## Table of maximum shift of a host atom, gap between filled and empty levels, defect formation energy and outward shift of the neighbours for point defects in crystals that contain tungsten

This entry collects the maximum shift of a host atom, gap between filled and empty levels, defect formation energy and outward shift of the neighbours of 11 point defects in crystals that contain tungsten. The values are results of rVV10 calculations performed with the unnamed plane-wave code.

```
crystal     crystal structure                                               defect  max. shift of a host atom (Å)  gap between filled and empty levels (eV)  defect formation energy (eV)  mean outward shift of neighbours (Å)
W4Te3Se5                   Cm    Se-on-Te antisite (site 1 of 3), cell of 24 atoms                           0.05                                     0.862                        −0.738                                 −0.05
WMo3Te6Se2               P3m1    Se-on-Te antisite (site 5 of 6), cell of 36 atoms                           0.08                                     0.319                        −0.701                                 −0.08
W2Mo2Se5S3               P3m1     Mo-on-W antisite (site 1 of 2), cell of 36 atoms                           0.01                                     0.611                        −0.335                                  0.00
W4Te7Se                    Cm            W vacancy (site 2 of 4), cell of 23 atoms                           0.38                                     0.000                         1.908                                 −0.06
WMo3Te8                  Imm2           Te vacancy (site 2 of 4), cell of 23 atoms                           0.10                                     0.139                         2.716                                 −0.09
W4Se7S                     Pm           Se vacancy (site 3 of 7), cell of 23 atoms                           0.10                                     0.381                         2.809                                 −0.08
WMoSe4                   Pmma  Se vacancy (next to 1 Mo and 2 W), cell of 23 atoms                           0.09                                     0.457                         2.922                                 −0.07
W2TeSe3                  Imm2                   W-on-Te antisite, cell of 24 atoms                           0.22                                     0.000                         4.462                                 −0.21
W3MoTeSe7                  Cm    Mo-on-Se antisite (site 3 of 7), cell of 24 atoms                           0.11                                     0.000                         4.728                                 −0.10
WMoSe3S                Pmn2_1                   Mo-on-S antisite, cell of 24 atoms                           0.07                                     0.000                         5.338                                 −0.04
W2MoS6                     Cm      W-on-S antisite (site 2 of 6), cell of 36 atoms                           0.15                                     0.243                         6.024                                 −0.01
```

As a rule, the maximum shift of a host atom and the gap between filled and empty levels move in opposite directions in this table, although individual crystals may depart from this. The tendency does not hold for the Se vacancy in W4Se7S and the Mo-on-S antisite in WMoSe3S. With a maximum shift of a host atom of 0.10 Å, the Se vacancy in W4Se7S lies above the Mo-on-S antisite in WMoSe3S at 0.07 Å, yet the gap between filled and empty levels of the Se vacancy in W4Se7S is larger, with 0.381 eV against 0.000 eV. All defects considered are neutral. Their energies are given for atoms exchanged with the pure elements.